Calculations with SG4, performed in VASP, provide the density and lattice parameter c of the 6 crystals of space group Pmn2_1 shown below. No calculation is involved in the mean atomic mass, which is obtained from the formula of each crystal.

| crystal | mean atomic mass (u) | density (g/cm³) | c (Å) |
|---|---|---|---|
| In2SbAs | 106.58 | 5.67 | 6.272 |
| AlCuTe2 | 86.43 | 5.34 | 5.963 |
| AlCuSe2 | 62.12 | 4.83 | 5.527 |
| Cu2HgSiO4 | 52.47 | 7.37 | 5.729 |
| CdCu2SiO4 | 41.45 | 5.87 | 5.649 |
| AlCuS2 | 38.66 | 3.56 | 5.225 |

Of the crystals listed, In2SbAs has the largest lattice parameter c, at 6.272 Å, and AlCuS2 has the smallest, at 5.225 Å. Crystals with a higher mean atomic mass generally have a larger lattice parameter c as well. Against this tendency, the lattice parameter c of AlCuSe2 is smaller than that of Cu2HgSiO4, 5.527 Å as opposed to 5.729 Å, even though AlCuSe2 has the higher mean atomic mass of the two (62.12 u as opposed to 52.47 u). A mean lattice parameter c of 5.572 Å is found for the 3 crystals that contain aluminium, against 5.883 Å for all others in the table. Along AlCuS2 5.225 Å, AlCuSe2 5.527 Å, AlCuTe2 5.963 Å, where a single element is exchanged for the one below it in the periodic table, every step brings an increase in lattice parameter c.